Calculated values of maximum atomic spin moments are reported here for 18 crystals of space group C2/m. They were obtained with GPAW 26.7.0 at the PBE+D3(BJ) level. The mean atomic mass listed in the table is not a calculated quantity but follows directly from the chemical formula.

```
crystal    max. spin moment of an atom (μB)  mean atomic mass (u)
CuCl2                                  0.50                 44.82
Hf2MoS6                                0.61                 71.70
VSnSe2S2                               0.90                 65.29
Ti2VSe4S2                              0.94                 58.52
VSn4S10                                0.97                 56.43
VPtS4                                  1.13                 62.38
Zr2VSe4S2                              1.14                 68.15
Ni2CuI6                                1.15                104.70
VSn2Se4S2                              1.16                 74.26
Ni3CuI8                                1.18                104.57
HfVSe4                                 1.18                 90.89
Zr2HfVSe8                              1.22                 86.97
VPtSe4                                 1.26                 93.65
VPtTe4                                 1.44                126.07
VPt2Te6                                1.72                134.08
CrNiO4                                 1.82                 29.11
VCl2                                   2.37                 40.61
CrBr2                                  3.43                 70.60
```

For the crystals considered here, knowing the mean atomic mass gives little indication of the maximum atomic spin moment.